Below are 21 single layers that contain selenium. Their effective electron mass, minimum direct gap and mean nearest-neighbour distance were calculated with PBE+D3(BJ). The program was VASP 6.6.1.

| crystal | electron mass (mₑ) | minimum direct gap (eV) | mean nearest-neighbour distance (Å) |
|---|---|---|---|
| HgSnSe2 | 0.375 | 1.39 | 2.63 |
| InSbSe3 | 0.142 | 1.27 | 2.77 |
| Al2TeSe | 0.445 | 1.92 | 2.55 |
| HfSn2Se6 | 0.419 | 0.85 | 2.70 |
| TiPt2Se4S2 | 0.864 | 0.68 | 2.44 |
| HfPt3Se5S3 | 0.522 | 0.76 | 2.47 |
| Pt2Sn2SeS7 | 0.591 | 1.83 | 2.46 |
| HfSnSe4 | 0.479 | 1.05 | 2.69 |
| Hf2Sn2Se5S3 | 0.588 | 1.25 | 2.61 |
| Bi2Sb4Te3Se6 | 0.102 | 1.12 | 2.87 |
| Ta2Se5 | 0.364 | 0.77 | 2.39 |
| Bi2Sb2Te4SeS | 0.106 | 1.02 | 2.93 |
| MgIn2Se4 | 0.163 | 0.84 | 2.58 |
| HfPtSe2S2 | 0.424 | 0.93 | 2.48 |
| Bi2SeS2 | 0.140 | 1.42 | 2.79 |
| Hf2SnSe3S3 | 0.362 | 0.90 | 2.59 |
| Sb4Te5Se | 0.106 | 0.86 | 2.99 |
| Bi2Se3 | 0.112 | 1.31 | 2.90 |
| Hf3TeSe5 | 0.294 | 1.26 | 2.69 |
| In4TeSeS2 | 0.213 | 1.37 | 2.60 |
| SnSb2Te2Se2 | 0.157 | 0.48 | 2.93 |

TiPt2Se4S2 has the largest effective electron mass, with 0.864 mₑ. Bi2Sb4Te3Se6 has the smallest, with 0.102 mₑ. Compare the mean nearest-neighbour distance with the effective electron mass. Where the mean nearest-neighbour distance is larger, the effective electron mass tends to be smaller.

Compare Hf2Sn2Se5S3 with Ta2Se5. Hf2Sn2Se5S3 has a mean nearest-neighbour distance of 2.61 Å, Ta2Se5 one of 2.39 Å. Still, Hf2Sn2Se5S3 has a larger effective electron mass, with 0.588 mₑ against 0.364 mₑ. 4 crystals in the table contain platinum. Their mean effective electron mass is 0.600 mₑ. The mean for the others is 0.269 mₑ.